## Mean nearest-neighbour distance, minimum direct gap and electron affinity of films with (100) faces

The table holds calculated mean nearest-neighbour distance, minimum direct gap and electron affinity. It covers 9 films with (100) faces. The calculations used PBEsol in VASP.

```
crystal         crystal structure                    film  mean nearest-neighbour distance (Å)  minimum direct gap (eV)  electron affinity (eV)
MgHg4Te5(100)               I-4m2                   9.2 Å                                2.764                      0.8                   4.274
Sc2GeTe4(100)               I-4m2                   5.8 Å                                2.760                      1.1                   4.293
GaIn2P3(100)                I-4m2                  10.1 Å                                2.442                      1.1                   4.276
MgCd4Se4S(100)               Imm2                   6.4 Å                                2.543                      1.5                   4.091
TiO2(100)                       –  12 Å, O at the surface                                1.845                      2.0                   4.384
ZrO2(100)                       –   7 Å, O at the surface                                2.012                      3.5                   2.473
K2MgCl4(100)               I4/mmm                  12.3 Å                                2.633                      4.7                   1.799
YPO4(100)                       –  10 Å, O at the surface                                1.669                      5.2                   2.327
MgF2(100)                  rutile                   4.6 Å                                1.920                      6.6                   2.951
```

In most cases a larger minimum direct gap goes with a smaller mean nearest-neighbour distance. This is a tendency, not a law. Compare K2MgCl4(100) and GaIn2P3(100). The minimum direct gap of K2MgCl4(100) is larger: 4.7 eV against 1.1 eV. But its mean nearest-neighbour distance is larger: 2.633 Å against 2.442 Å.